## Maximum zone-centre phonon frequency without LO shift and minimum optical phonon frequency of crystals of space group Fd-3m, calculated values

The following table holds 9 crystals of space group Fd-3m together with their maximum zone-centre phonon frequency without LO shift and minimum optical phonon frequency, all calculated by me with PBE in SIESTA 5.4.2.

```
crystal	max. phonon at Γ, no LO shift (cm⁻¹)	min. optical phonon at Γ (cm⁻¹)
TiS2	366	-96.0
Nb2Hg2O7	853	-76.8
NaSn2	196	-36.6
MgCd	242	93.2
ZnCd	131	102.6
CdAg	143	107.9
LiCd	335	114.9
CdCu	179	131.2
LiAl	380	275.9
```

No clear tendency links the maximum zone-centre phonon frequency without LO shift to the minimum optical phonon frequency among these crystals. Split into two groups, the table gives a mean maximum zone-centre phonon frequency without LO shift of 206 cm⁻¹ for the 5 crystals that contain cadmium and 449 cm⁻¹ for all others. Among these crystals, the maximum zone-centre phonon frequency without LO shift of Nb2Hg2O7 is highest, at 853 cm⁻¹, while that of ZnCd is lowest, at 131 cm⁻¹. In the table I list one phonon frequency as negative. That is how an imaginary frequency is written, and it means the structure is not stable in this form.